# Crystals that contain nickel: mean nearest-neighbour distance and density

Below are calculated mean nearest-neighbour distance and density for 15 crystals that contain nickel. Method: r2SCAN+rVV10, program: VASP. Mean atomic mass comes from the formula alone, not from the calculations.

| crystal | mean nearest-neighbour distance (Å) | density (g/cm³) | mean atomic mass (u) |
|---|---|---|---|
| NiAg3 (Cu3Au type) | 2.79 | 10.4 | 95.6 |
| ScNi (CsCl type) | 2.72 | 5.6 | 51.8 |
| Al2Ni (I4/mmm) | 2.53 | 4.8 | 37.6 |
| GaNi3 (Cu3Au type) | 2.50 | 9.3 | 61.5 |
| FeCo3Ni3Pt (P4mm) | 2.49 | 11.0 | 75.5 |
| FeNi (WC type) | 2.49 | 8.6 | 57.3 |
| Al4CoNi2Ir (Pmmm) | 2.48 | 8.2 | 59.6 |
| Hf2NbNiSi4 (Pm) | 2.45 | 8.4 | 77.6 |
| Hf2TaNiSi4 (Pm) | 2.45 | 9.6 | 88.6 |
| TiNiGe (half-Heusler) | 2.43 | 6.7 | 59.7 |
| NiAs (NiAs type) | 2.42 | 7.9 | 66.8 |
| NiPd2PtSi4 (Pm) | 2.37 | 8.5 | 72.4 |
| Ni8Si3Ge (Imm2) | 2.31 | 8.0 | 52.2 |
| CoNi4Si10 (I4/mmm) | 2.30 | 5.0 | 38.3 |
| Li3Ni3RuO8 (R-3m) | 1.96 | 5.1 | 28.4 |

There is a rough trend. A higher density usually comes with a higher mean atomic mass. Compare FeNi and NiAs: FeNi has a density of 8.6 g/cm³ and NiAs one of 7.9 g/cm³, so FeNi has the higher density. Its mean atomic mass is lower, though: 57.3 u for FeNi, 66.8 u for NiAs.

NiAs has the heavier atoms, yet it is the less dense of the two. The reason is the room they take up: a volume per atom of 13.97 Å³ against 11.02 Å³ for FeNi. Density is mean atomic mass over volume per atom, so the extra room more than offsets the extra mass. A further exception: GaNi3 has a higher density than Hf2NbNiSi4 (9.3 g/cm³ and 8.4 g/cm³), and still its mean atomic mass of 61.5 u is lower than the 77.6 u of Hf2NbNiSi4. Density is mean atomic mass over volume per atom. For Hf2NbNiSi4 the atoms are heavier than for GaNi3, but the volume per atom is larger too, 15.34 Å³ against 11.00 Å³, and by enough to make Hf2NbNiSi4 the less dense of the two. Of all the crystals here, Al2Ni has the lowest density, 4.8 g/cm³, and FeCo3Ni3Pt the highest, 11.0 g/cm³.